# Lattice parameter c, band gap and volume per atom of crystals of space group Cmm2 that contain iodine

These 7 crystals of space group Cmm2 that contain iodine are listed with their lattice parameter c, band gap and volume per atom, which we calculated with PBEsol in VASP 6.6.1. Keep in mind that PBEsol usually gives band gaps below the measured ones.

```
crystal       c (Å)  band gap (eV)  volume per atom (Å³)
CaMg2CdI2N2  6.6125            1.1                24.290
Mg3CdI2N2    6.2161            1.0                22.029
Ca2MgHgI2N2  6.6675            0.8                25.669
Ca2MgCdI2N2  6.6949            0.6                25.454
Ca2MgZnI2N2  6.5852            0.6                24.204
Ca3CdI2N2    7.0745            0.5                27.805
TaCu3As2I2   5.7995            0.4                23.861
```

A larger volume per atom usually comes with a larger lattice parameter c here, with some exceptions. Ca2MgHgI2N2 breaks this: its volume per atom is larger than that of Ca2MgCdI2N2, 25.669 Å³ against 25.454 Å³, yet its lattice parameter c is smaller, 6.6675 Å against 6.6949 Å.

Ca3CdI2N2 has the largest lattice parameter c in the table, 7.0745 Å, while TaCu3As2I2 has the smallest, 5.7995 Å. Moving down the group, the lattice parameter c changes direction along the way: Ca2MgZnI2N2 6.5852 Å, Ca2MgCdI2N2 6.6949 Å, Ca2MgHgI2N2 6.6675 Å.